# Table of maximum atomic spin moments for crystals of space group P3m1

The table lists the maximum atomic spin moments of 11 crystals of space group P3m1, calculated with r2SCAN in Quantum ESPRESSO 7.5. The crystal structures were relaxed with PBEsol beforehand. The mean atomic mass is not a calculated result but follows from the formula.

```
crystal,max. spin moment of an atom (μB),mean atomic mass (u)
ZrVCN,0.68,42.05
VSiC2,0.79,25.76
NiCuRh,0.80,75.05
AlCo3Cu4,2.00,57.25
CoNiCu,2.00,60.39
CoNi2Cu2Rh,2.04,67.72
VFeC,2.10,39.60
Co7Rh3,2.19,72.13
Ti2NbVCr2N6,2.36,35.63
MnSiN2,3.29,27.76
MnHgS2,4.25,79.91
```

The largest maximum atomic spin moment is found for MnHgS2 and the smallest for ZrVCN, with 4.25 μB and 0.68 μB. In this table, the mean atomic mass and the maximum atomic spin moment show no clear relation. Crystals that contain carbon, 3 in number, average 1.19 μB in maximum atomic spin moment. The remaining ones average 2.37 μB.